**Calculated density, mean nearest-neighbour distance and formation energy of crystals that contain ruthenium**

Here we look at 18 crystals that contain ruthenium. For each of them the table gives the density, mean nearest-neighbour distance and formation energy, calculated with MACE-MPA-0 in MACE 0.3.16.

```
crystal               density (g/cm³)  mean nearest-neighbour distance (Å)  formation energy (eV/atom)
TaRuW (Amm2)                     16.1                                2.690                      -0.051
CoIrRu2 (I4/mmm)                 14.1                                2.655                       0.075
TaCoRu2 (P4/mmm)                 13.1                                2.699                      -0.185
RhRu3 (Pmm2)                     12.1                                2.667                       0.008
CoRu3 (Pmm2)                     11.4                                2.608                       0.087
TiTaCuRu (F-43m)                 10.8                                2.700                      -0.204
CoRu (C2/m)                      10.8                                2.537                       0.135
NiPd2RuGe2 (P-6m2)               10.2                                2.517                      -0.241
Ni2Pd2PtRuSi3 (Amm2)             10.0                                2.370                      -0.593
Ni2RuGe (Heusler)                 9.6                                2.538                       0.091
Al2Cu3Ru3 (R-3m)                  8.4                                2.557                      -0.074
RbRu2BiO6 (P4/mmm)                7.7                                2.140                      -1.176
YRu2Si2 (I4/mmm)                  6.8                                2.546                      -0.916
CaRu2AsP (I4mm)                   6.7                                2.521                      -0.799
BaSrRuSnO6 (I-4)                  6.5                                2.174                      -2.069
CoNi2Ru2Si10 (Imm2)               5.2                                2.361                      -0.384
Co3NiRuSi10 (Imm2)                5.1                                2.328                      -0.432
Al3Ru (P-6m2)                     5.0                                2.577                      -0.234
```

There is a tendency in the table for the mean nearest-neighbour distance to be larger where the density is higher. We should not read too much into this tendency. For Ni2Pd2PtRuSi3 the density is 10.0 g/cm³ and for Al3Ru it is 5.0 g/cm³, so Ni2Pd2PtRuSi3 has the higher density. Its mean nearest-neighbour distance, however, is smaller, at 2.370 Å against 2.577 Å. If we take the 3 crystals that contain tantalum, their mean density is 13.3 g/cm³. For the remaining crystals it is 8.6 g/cm³. Among the crystals in the table, TaRuW has the highest density (16.1 g/cm³), and Al3Ru has the lowest density (5.0 g/cm³).